This table collects calculated density, volume per atom and band gap for 17 crystals that contain sulfur, obtained with PBEsol in SIESTA 5.4.2.

```
crystal,density (g/cm³),volume per atom (Å³),band gap (eV)
MgS (wurtzite),2.0,23.117,3.252
Mg3Zn5S8 (Pm),3.2,21.504,2.544
Mg4Se3S (Pm-3m),3.8,19.958,1.967
K2TaAgS4 (Fddd),3.8,26.792,2.438
RbLaS2 (R-3m),4.0,29.849,2.430
Zr2HfGeS8 (C222),4.1,23.406,0.275
Ga2TeS2 (I4_1md),4.3,25.415,1.935
Sr2SeSO6 (Pm),4.4,14.297,3.391
ZnNiS4 (P2_1/c),4.5,15.348,0.000
Ge3SnSe3S5 (Cm),4.7,21.781,0.000
FeS2 (Pnnm),5.0,13.157,0.852
Nb3S2O2 (Pm),5.4,16.358,0.000
Mg2Hg3SeS4 (R3m),5.6,25.263,0.485
MgPbSeS (P4/mmm),5.9,24.003,0.000
FeS (NiAs type),6.2,11.840,0.000
In5Te3S2 (I4/mmm),6.3,27.011,0.000
Cu3Bi2PS6 (P-3m1),6.5,17.782,0.000
```

In this table, the band gap tends to fall as the density rises. Against this tendency, Sr2SeSO6 combines a higher density than Mg4Se3S (4.4 g/cm³ against 3.8 g/cm³) with a band gap that is larger (3.391 eV against 1.967 eV).